For 14 crystals of space group F-43m, the table gives the mean nearest-neighbour distance and density as obtained from PET-MAD-S 1.6 calculations carried out with UPET. The mean atomic mass is simply obtained from the formula, whereas the other values come from the calculations.

\begin{tabular}{lrrr}
\hline
crystal & mean nearest-neighbour distance (Å) & density (g/cm³) & mean atomic mass (u) \\
\hline
CsLiMoO4 & 2.02 & 3.37 & 42.8 \\
HfSnO4 & 1.92 & 3.41 & 60.2 \\
SrBIF4 & 1.95 & 4.08 & 43.0 \\
CsKAgBiBr6 & 3.03 & 4.49 & 96.8 \\
SrCaZrNbO6 & 2.19 & 5.01 & 40.8 \\
CsRbAgBiF6 & 2.47 & 5.35 & 64.9 \\
CaGa5 & 2.91 & 5.46 & 64.8 \\
LiLaHfTiO6 & 2.12 & 6.22 & 46.8 \\
CsRbW4O12 & 2.07 & 6.95 & 63.7 \\
Cu2Se & 2.49 & 7.20 & 68.7 \\
TiNbCo4 & 2.47 & 8.62 & 62.8 \\
NaLuRhSb & 2.92 & 9.19 & 105.7 \\
NiAg2Sn & 2.77 & 9.92 & 98.3 \\
InAgAu2 & 2.89 & 13.76 & 154.2 \\
\hline
\end{tabular}

On the whole, the density is higher where the mean atomic mass is higher. The trend does not hold for CsKAgBiBr6 and TiNbCo4. With 96.8 u, CsKAgBiBr6 has the higher mean atomic mass (against 62.8 u for TiNbCo4), but its density is lower: 4.49 g/cm³ against 8.62 g/cm³.

Although the atoms of CsKAgBiBr6 are heavier, it is the less dense of the two, because they take up more room: the volume per atom is 35.78 Å³ for CsKAgBiBr6 against 12.09 Å³ for TiNbCo4. Since density is the mean atomic mass divided by the volume per atom, the larger volume more than offsets the heavier atoms. CsKAgBiBr6 and NiAg2Sn have nearly the same mean atomic mass (96.8 u and 98.3 u), but clearly different values of density, 4.49 g/cm³ and 9.92 g/cm³.